### Crystals that contain carbon compared by volume per atom and density

Using the unnamed code at the r2SCAN+D4 level, the volume per atom and density were obtained for 6 crystals that contain carbon. They are listed below. The mean atomic mass column is obtained from the formula, not from the calculations.

```
crystal,volume per atom (Å³),density (g/cm³),mean atomic mass (u)
Ti2AlC (P6_3/mmc),13.75,4.07,33.68
ZrC (rock salt),13.01,6.59,51.62
SiC (wurtzite),10.27,3.24,20.05
SiC (zinc blende),10.27,3.24,20.05
TiC (rock salt),10.07,4.94,29.94
Be2C (antifluorite),6.67,2.49,10.01
```

ZrC has the highest density in the table (6.59 g/cm³) and Be2C the lowest (2.49 g/cm³). Crystals with a higher density mostly have a higher mean atomic mass as well. TiC and Ti2AlC go against this: TiC has the higher density (4.94 g/cm³ against 4.07 g/cm³), yet its mean atomic mass is lower (29.94 u against 33.68 u). Why is Ti2AlC less dense than TiC when its atoms are heavier? They take up more room, 13.75 Å³ per atom compared with 10.07 Å³.